# Table of formation energy, minimum direct gap and volume per atom for crystals that contain calcium

Calculations with PW91 in GPAW 26.7.0 gave the formation energy, minimum direct gap and volume per atom shown below for 6 crystals that contain calcium. The mean atomic mass is not a calculated result. It follows from the chemical formula.

```
crystal        formation energy (eV/atom)  mean atomic mass (u)  minimum direct gap (eV)  volume per atom (Å³)
SrCaF4 (R-3m)                       -3.95                  33.9                     7.05                 15.26
CaF2 (rutile)                       -3.92                  26.0                     6.84                 16.33
CaF2 (Pmc2_1)                       -3.77                  26.0                     6.72                 14.57
CaF2 (P4/mmm)                       -3.72                  26.0                     5.79                 14.04
CaMgS2 (R-3m)                       -1.83                  32.1                     3.54                 20.46
CaPdCl6 (R-3)                       -1.13                  44.9                     1.18                 25.27
```

Crystals with a higher mean atomic mass mostly have a larger volume per atom as well. SrCaF4 departs from the tendency relative to CaF2 (rutile): a higher mean atomic mass (33.9 u against 26.0 u) with a smaller volume per atom (15.26 Å³ against 16.33 Å³). Of all entries, CaPdCl6 has the largest volume per atom (25.27 Å³). The smallest belongs to CaF2 (P4/mmm) (14.04 Å³). Volumes from PW91 are usually slightly larger than measured ones. Densities are correspondingly slightly too low.